Crystals that contain sulfur: band gaps

Listed are 13 crystals that contain sulfur and their band gaps. The calculations used GLLB-SC and were carried out in GPAW. The structures come from an earlier relaxation with r2SCAN. Unlike the other columns, the mean atomic mass needs no calculation. The formula fixes it.

| crystal | mean atomic mass (u) | band gap (eV) |
|---|---|---|
| Cs4Au6S5 (P31m) | 125 | 4.6 |
| Mg5CdSe4S2 (Cm) | 51 | 4.6 |
| Ba2CdS3 (Pnma) | 81 | 3.9 |
| Li4Nb4SO7 (Cm) | 34 | 2.2 |
| Tl3AsS3 (R3m) | 112 | 2.2 |
| ZnBeHgS3 (P3m1) | 62 | 2.0 |
| VCu3Se2S2 (Cmm2) | 58 | 1.5 |
| BaAg2SnS4 (I222) | 75 | 1.4 |
| InAgS2 (P-4m2) | 72 | 1.2 |
| PtS (P4_2/mmc) | 114 | 1.1 |
| Pb4Se3S (R-3m) | 137 | 1.0 |
| Zn2Hg2SeS3 (P3m1) | 88 | 1.0 |
| MgTiS3 (P1) | 34 | 0.8 |

The mean atomic mass does not follow the band gap in any consistent way here.